The table below lists the lattice parameter a, maximum zone-centre phonon frequency without LO shift and shear modulus of 13 crystals with the cubic perovskite structure, all calculated with PET-OMat-S in UPET 0.3.1.

\begin{tabular}{lrrr}
\hline
crystal & a (Å) & max. phonon at Γ, no LO shift (cm⁻¹) & shear modulus (GPa) \\
\hline
SmAuO3 & 4.13 & 691.49 & 17.1 \\
SrSnO3 & 4.11 & 654.06 & 86.7 \\
LaAlO3 & 3.81 & 645.32 & 126.3 \\
SrHfO3 & 4.14 & 563.71 & 97.8 \\
SrZrO3 & 4.17 & 536.58 & 89.0 \\
BaNbO3 & 4.15 & 510.33 & 84.0 \\
TiBiO3 & 3.96 & 485.48 & 57.8 \\
BaTiO3 & 4.03 & 452.49 & 104.0 \\
KCaF3 & 4.48 & 401.54 & 25.2 \\
RbCaF3 & 4.52 & 376.03 & 26.1 \\
PrFeS3 & 4.56 & 343.65 & 22.3 \\
CsCaF3 & 4.58 & 332.62 & 27.1 \\
KGeI3 & 5.96 & 62.11 & 10.6 \\
\hline
\end{tabular}

Of all entries, SmAuO3 shows the highest maximum zone-centre phonon frequency without LO shift (691.49 cm⁻¹). At the other end stands KGeI3, with 62.11 cm⁻¹. The lattice parameters a and maximum zone-centre phonon frequencies without LO shift broadly run against each other: where the lattice parameter a is larger, the maximum zone-centre phonon frequency without LO shift is mostly lower. SmAuO3 and TiBiO3 run counter to this tendency. SmAuO3 has the larger lattice parameter a of the two, 4.13 Å against 3.96 Å, but a higher maximum zone-centre phonon frequency without LO shift, 691.49 cm⁻¹ against 485.48 cm⁻¹. Likewise, SrHfO3 has a larger lattice parameter a than BaTiO3 (4.14 Å and 4.03 Å, respectively), but a higher maximum zone-centre phonon frequency without LO shift (563.71 cm⁻¹ and 452.49 cm⁻¹). A consistent decrease of the maximum zone-centre phonon frequency without LO shift is seen down the group: KCaF3 401.54 cm⁻¹, RbCaF3 376.03 cm⁻¹, CsCaF3 332.62 cm⁻¹.